### Calculated band gaps of crystals that contain sodium

For 13 crystals that contain sodium, the band gaps have been calculated with PBE, using CP2K. The results are collected in the table below. Before the present calculations, PBEsol had been used to relax the crystal structures. The column for mean atomic mass requires no calculation, since it is determined by the formula.

```
crystal,structure,mean atomic mass (u),band gap (eV)
Na3AgO3,P4_2/mnm,32.12,1.560
NaLiHfMoO6,R3,40.04,2.303
KNaTa2S6,P4/mmm,61.63,0.000
NaLi2CuO2,I4mm,22.07,2.555
NaRhGe3,I4mm,68.76,0.000
Na2AlIn,I-4m2,46.95,0.000
Na2Nb3S6,R32,47.01,0.000
NaInS2,R-3m,50.48,1.867
NaS,rock salt,27.52,0.000
Na3Bi,Fm-3m,69.49,0.000
Na2ZrMoO6,R3,32.91,2.036
NaLi2CuS2,P-6m2,27.42,0.426
Na4TiP2O9,Cmme,21.61,2.792
```

Crystals with a higher mean atomic mass tend to have a smaller band gap, although the relation is not strict. One departure from the trend concerns NaInS2 and NaS. With a mean atomic mass of 50.48 u, NaInS2 lies above NaS at 27.52 u, but its band gap, 1.867 eV, is larger than that of NaS, 0.000 eV.

As a rule, PBE yields band gaps that are smaller than measured ones.